Computed formation energy, density and mean nearest-neighbour distance for crystals that contain carbon

Using SevenNet-0+D3(BJ) as implemented in SevenNet, we computed the formation energy, density and mean nearest-neighbour distance of 11 crystals that contain carbon. The table below summarizes these values. The mean atomic mass is included for reference and is obtained from the formula alone, not from the calculations.

\begin{tabular}{lrrrrr}
\hline
crystal & structure & mean atomic mass (u) & formation energy (eV/atom) & density (g/cm³) & mean nearest-neighbour distance (Å) \\
\hline
SiCO4 & P6\_3mc & 17 & -1.736 & 2.116 & 1.41 \\
SiC & wurtzite & 20 & -0.323 & 3.241 & 1.88 \\
CdAgHCO3 & P-6m2 & 40 & -0.688 & 5.317 & 1.63 \\
NaCdCO3F & P-6m2 & 31 & -1.742 & 3.807 & 1.74 \\
PH2C8SF3 & P-1 & 15 & -0.270 & 2.008 & 1.35 \\
CO2 & Pnma & 15 & -1.355 & 1.768 & 1.17 \\
SiC & zinc blende & 20 & -0.330 & 3.243 & 1.88 \\
CdSe3C & R-3c & 72 & 0.185 & 5.203 & 2.05 \\
Ge3CO8 & C2 & 30 & -1.501 & 4.010 & 1.61 \\
Si2CO6 & C222 & 18 & -2.163 & 2.584 & 1.49 \\
Sn3CO8 & C2 & 41 & -1.464 & 5.420 & 1.78 \\
\hline
\end{tabular}

The values of the density span from 1.768 g/cm³, found for CO2, to 5.420 g/cm³, found for Sn3CO8. In general, the mean atomic mass is higher where the density is higher, although the trend is not strict. Compare CdAgHCO3 with CdSe3C. The density is higher for CdAgHCO3 (5.317 g/cm³ against 5.203 g/cm³), but the mean atomic mass of CdAgHCO3 is lower (40 u against 72 u). The 3 crystals that contain cadmium have a mean density of 4.776 g/cm³, while the others average 3.049 g/cm³.